# Calculated distance to the site's neighbours, change in volume per atom and substitution energy of point defects in crystals that contain titanium

In this example we consider 18 point defects in crystals that contain titanium. For each of them the distance to the site's neighbours, change in volume per atom and substitution energy were calculated at the PET-MAD-S 1.6 level using UPET, and the results are collected in the following table.

| crystal | crystal structure | defect | mean distance to neighbours (Å) | change in volume (%) | substitution energy (eV) |
|---|---|---|---|---|---|
| Ti5Al2C3 | R-3m | Ge-doped, cell of 40 atoms | 2.96 | -0.45 | -0.410 |
| Ti2CO | R-3m | N-doped, cell of 28 atoms | 2.09 | -0.24 | -1.452 |
| SrTiO3 | cubic perovskite | Bi-doped, cell of 40 atoms | 2.73 | -0.15 | 6.033 |
| TiSi | Cmmm | Mo-doped, cell of 32 atoms | 2.73 | -0.09 | 0.992 |
| TiN | rock salt | W-doped, cell of 32 atoms | 2.15 | 0.04 | 4.020 |
| Hf3TiAl2C2 | P3m1 | Nb-doped, cell of 32 atoms | 2.20 | 0.10 | 0.197 |
| TiCuSb | P6_3/mmc | Nb-doped, cell of 36 atoms | 2.96 | 0.15 | 0.749 |
| ZrTiC2 | R-3m | Na-doped, cell of 28 atoms | 2.41 | 0.18 | 6.593 |
| Ti3In | P6_3/mmc | Mg-doped, cell of 24 atoms | 2.95 | 0.21 | 1.631 |
| TiAg | P4/nmm | Cd-doped, cell of 32 atoms | 2.94 | 0.31 | -0.100 |
| Hf2TiN3 | I4/mmm | Zr-doped, cell of 30 atoms | 2.26 | 0.33 | -0.028 |
| HfTi2CN2 | P3m1 | Zr-doped, cell of 24 atoms | 2.27 | 0.36 | 0.180 |
| TiMoN2 | P-3m1 | B-doped, cell of 36 atoms | 2.19 | 1.09 | 2.139 |
| TiTa3C3 | R3m | Zr-doped, cell of 28 atoms | 2.30 | 1.21 | -0.241 |
| TiBe12 | I4/mmm | Sc-doped, cell of 52 atoms | 2.72 | 1.35 | 0.430 |
| TiB | Pnma | P-doped, cell of 32 atoms | 1.98 | 1.52 | -0.756 |
| HfTi2TaSi8 | Pm | Mg-doped, cell of 24 atoms | 2.74 | 1.77 | 2.767 |
| Ti4AlGa3 | Pmmm | Pb-doped, cell of 32 atoms | 2.90 | 2.28 | 1.549 |

Compare Bi-doped SrTiO3 with Sc-doped TiBe12. With a distance to the site's neighbours of 2.73 Å and 2.72 Å respectively, they are very close in this respect, whereas the substitution energy is 6.033 eV for Bi-doped SrTiO3 and 0.430 eV for Sc-doped TiBe12. The substitution energy does not follow the distance to the site's neighbours in any clear way here. The 4 crystals that contain nitrogen have a mean distance to the site's neighbours of 2.22 Å, while the others have a mean of 2.62 Å. In what follows, the defects carry no charge. Their energies assume that atoms are exchanged with the pure elements.